Results: minimum optical phonon frequency and bulk modulus of crystals that contain chlorine

All 15 crystals that contain chlorine in the table were calculated in UPET with PET-OMat-S, and the minimum optical phonon frequency and bulk modulus given are the resulting values.

| crystal | structure | min. optical phonon at Γ (cm⁻¹) | bulk modulus (GPa) |
|---|---|---|---|
| Na3AuCl4 | I4/mmm | 26.18 | 29.5 |
| RbKLiInCl6 | F-43m | −44.25 | 21.8 |
| CsTlICl | P4mm | 20.95 | 9.5 |
| RbBa2PCl2 | P-6m2 | 29.38 | 22.9 |
| NaLiCl2 | P4/mmm | −71.40 | 27.4 |
| Mg3NCl3 | Pm-3m | −162.62 | 69.2 |
| Ni3P2Cl2 | C2/m | −47.85 | 85.4 |
| Y2Mn2N3Cl3 | P-6m2 | 35.74 | 48.9 |
| CsCdI2Cl | Pmmm | 18.24 | 18.2 |
| KHfAsCl2 | P-6m2 | 67.47 | 37.2 |
| Sr2PCl | R-3m | 77.06 | 29.5 |
| Cd2PCl | P3m1 | 37.51 | 24.6 |
| BaZrPCl | R3m | 93.29 | 42.9 |
| NaTiNCl | R3m | 103.31 | 68.0 |
| BaNa2NCl | P4/mmm | −28.05 | 29.8 |

Knowing the minimum optical phonon frequency of a crystal in this table tells one little about its bulk modulus. Where a phonon frequency in the table is negative, it is really imaginary, so the structure in question is not stable in this form.